Crystals with the fcc structure, lattice parameter a, Young's modulus and Fermi velocity

This table holds the calculated lattice parameter a, Young's modulus and Fermi velocity of 12 crystals with the fcc structure. The calculations were done in Quantum ESPRESSO 7.5 at the PBE level.

```
crystal  a (Å)  Young's modulus (GPa)  mean Fermi velocity (×10⁵ m/s)
Sc       4.619                     59                           2.600
Y        5.062                     57                           3.366
Ti       4.114                     99                           3.367
Lu       4.865                     66                           3.389
Fe       3.480                    332                           3.673
Pm       5.149                     55                           4.376
Tc       3.869                    364                           6.714
Re       3.914                    467                           7.134
Li       4.327                     15                           7.935
Pb       5.041                     28                          13.566
Ag       4.148                     77                          13.880
Sn       4.825                     17                          14.457
```

Looking at the Young's modulus column, the values range from 15 GPa for Li up to 467 GPa for Re. The lattice parameter a and the Young's modulus tend to move in opposite directions: where the lattice parameter a is larger, the Young's modulus is usually lower. This does not hold for Y and Li. The lattice parameter a of Y is larger (5.062 Å against 4.327 Å), but its Young's modulus of 57 GPa is higher than the 15 GPa of Li. Pm and Sn form a further exception: Pm has the larger lattice parameter a of the two (5.149 Å against 4.825 Å), but its Young's modulus is higher than that of Sn (55 GPa against 17 GPa).